Here we summarize PBE+D3(BJ) calculations in VASP of the elastic constant C11, product of resistivity and mean free path, lattice parameter c and Drude plasma energy for 9 crystals of the CdI2 type.

```
crystal	C11 (GPa)	resistivity × mean free path (×10⁻¹⁶ Ω m²)	c (Å)	Drude plasma energy (eV)
PtSe2	192.45	28.084	4.82	2.9
PtTe2	164.74	15.494	5.08	5.0
VS2	195.87	12.138	5.61	3.9
NbS2	176.63	12.777	5.73	4.6
TaS2	185.48	12.678	5.79	4.9
TiSe2	117.60	30.572	5.86	2.8
GeSe2	107.77	44.746	5.92	2.0
TaSe2	149.15	14.099	6.15	4.6
TiTe2	89.27	20.475	6.37	3.5
```

The elastic constant C11 is highest for VS2, with 195.87 GPa, and lowest for TiTe2, with 89.27 GPa. Crystals with a larger lattice parameter c mostly have a lower elastic constant C11, though the trend is not strict. The trend does not hold for TaS2 and PtTe2. With 5.79 Å against 5.08 Å, TaS2 has the larger lattice parameter c, and still its elastic constant C11, at 185.48 GPa, is higher than that of PtTe2, at 164.74 GPa. If we split the table, the 3 crystals that contain sulfur come to a mean elastic constant C11 of 185.99 GPa, compared with 136.83 GPa for the remaining ones.